Volume per atom, formation energy and density of crystals of space group C2/m

The volume per atom, formation energy and density of 18 crystals of space group C2/m were calculated with MACE-MPA-0. The program was MACE. The results are in the table. The mean atomic mass needs no calculation of the crystal. The formula is enough.

```
crystal    mean atomic mass (u)  volume per atom (Å³)  formation energy (eV/atom)  density (g/cm³)
CoRu3                     90.54                  13.1                      0.0956           11.501
Pb6C5                    118.48                  18.6                      1.5551           10.596
CoTc                      77.97                  12.5                      0.0598           10.418
IrTe2                    149.14                  24.7                     -0.3257           10.008
Cu3Au5Sn8                132.82                  22.1                     -0.1330            9.960
Zr2HfN3                   67.16                  12.0                     -1.7769            9.258
HfCoNiSi2                 70.46                  13.6                     -0.7668            8.628
Hg2Pb3Se5                141.76                  28.0                     -0.3496            8.395
HfTi2SiO8                 35.86                  10.4                     -3.1571            5.730
YIn2Cu3O6                 50.43                  15.0                     -1.6623            5.601
Sb4PClO4                  61.75                  19.0                     -0.9907            5.398
LaCO                      55.64                  17.5                     -2.0476            5.265
SiGe2Sn                   73.01                  24.9                      0.0652            4.867
SiGe6                     66.27                  22.8                      0.0061            4.816
Cs2CuAgO2                 78.21                  28.9                     -0.9612            4.488
GaInSiO4                  39.52                  14.8                     -1.8963            4.423
Sc2Ti2S7                  37.28                  24.0                     -1.4144            2.575
Si5C                      25.41                  16.9                      0.2205            2.500
```

CoRu3 has the highest density in the table, 11.501 g/cm³. The lowest density belongs to Si5C, with 2.500 g/cm³. There is a trend. A higher mean atomic mass tends to go with a higher density. Cs2CuAgO2 has a higher mean atomic mass than HfTi2SiO8 (78.21 u against 35.86 u). Yet its density is lower: 4.488 g/cm³ against 5.730 g/cm³. Why is Cs2CuAgO2 less dense than HfTi2SiO8, although its atoms are heavier? Its atoms take up more room: 28.9 Å³ per atom against 10.4 Å³. Density is the mean atomic mass divided by the volume per atom, so this explains the result. Another exception is Hg2Pb3Se5 compared with CoTc. Its mean atomic mass is higher: 141.76 u, while CoTc has 77.97 u. Still, its density of 8.395 g/cm³ is lower than the 10.418 g/cm³ of CoTc. The heavier atoms of Hg2Pb3Se5 would raise its density. But its volume per atom is 28.0 Å³, compared with 12.5 Å³ for CoTc. As density is mean atomic mass over volume per atom, the larger volume makes Hg2Pb3Se5 the less dense of the two. The mean density is 10.182 g/cm³ for the 3 crystals that contain cobalt. For the others it is 6.259 g/cm³.